### Films that contain palladium: surface energy and work function

The data set covers 17 films that contain palladium. For each of them the table gives the surface energy and work function, calculated with PBE in VASP.

| crystal | crystal structure | film | surface energy (J/m²) | work function (eV) |
|---|---|---|---|---|
| AuPd(110) | CsCl type | 6.8 Å | 1.119 | 5.3 |
| Au2Pd(001) | I4/mmm | 11.8 Å | 0.937 | 5.2 |
| PdPt(11-20) | R-3m | 8.4 Å | 1.796 | 5.1 |
| AgAu2Pd(11-20) | P-6m2 | 4.3 Å | 1.073 | 5.0 |
| PdSe2(010) | Pa-3 | 12.5 Å | 0.212 | 4.9 |
| InAuPdPt(110) | Pmm2 | 4.8 Å | 0.877 | 4.8 |
| PdRuSi4(11-20) | R-3m | 4.0 Å | 1.038 | 4.7 |
| Pd2Si(10-10) | P-62m | 17.0 Å | 1.380 | 4.7 |
| Ag3Pd(100) | I4/mmm | 4.1 Å | 0.994 | 4.6 |
| NiPdSi2(100) | Pmn2_1 | 6.8 Å | 1.486 | 4.6 |
| LiCuPd2(110) | Heusler | 10.6 Å | 1.186 | 4.5 |
| PdGe(010) | Pnma | 5.4 Å | 1.000 | 4.4 |
| In3Ag2Au3Pd4(010) | Imm2 | 12.6 Å | 0.925 | 4.4 |
| Ti3Pd5(110) | P4/mmm | 11.7 Å | 1.476 | 4.3 |
| Rb2Pd3Se4(010) | Fddd | 11.3 Å | 0.643 | 4.1 |
| PdBi2(100) | I4/mmm | 5.0 Å | 0.565 | 4.0 |
| HfPdBi(110) | I4mm | 11.9 Å | 0.983 | 3.9 |

Knowing the surface energy of a crystal in this table tells little about its work function. In this table AuPd(110) reaches the largest work function, 5.3 eV, while HfPdBi(110) has the smallest work function, 3.9 eV.